This table holds calculated lattice parameter c and volume per atom for 6 crystals of space group P4mm that contain ruthenium. The calculations used PBEsol and were run in SIESTA. Mean atomic masses are given from the formula and are not calculation results.

| crystal | c (Å) | volume per atom (Å³) | mean atomic mass (u) |
|---|---|---|---|
| NiPtRu2 | 7.37 | 13.09 | 114 |
| MnCoPtRu | 7.18 | 12.84 | 103 |
| TaAlRhRu | 6.44 | 14.43 | 103 |
| NbAlRhRu | 6.43 | 14.44 | 81 |
| TaAlNiRu | 6.08 | 13.85 | 92 |
| TiAlRhRu | 5.97 | 13.81 | 70 |

In most cases, the crystal with the higher mean atomic mass also has the larger lattice parameter c. Compare TaAlNiRu with NbAlRhRu. The mean atomic mass is 92 u for TaAlNiRu and 81 u for NbAlRhRu. The lattice parameter c is 6.08 Å for TaAlNiRu and 6.43 Å for NbAlRhRu, so TaAlNiRu has the smaller lattice parameter c despite its higher mean atomic mass.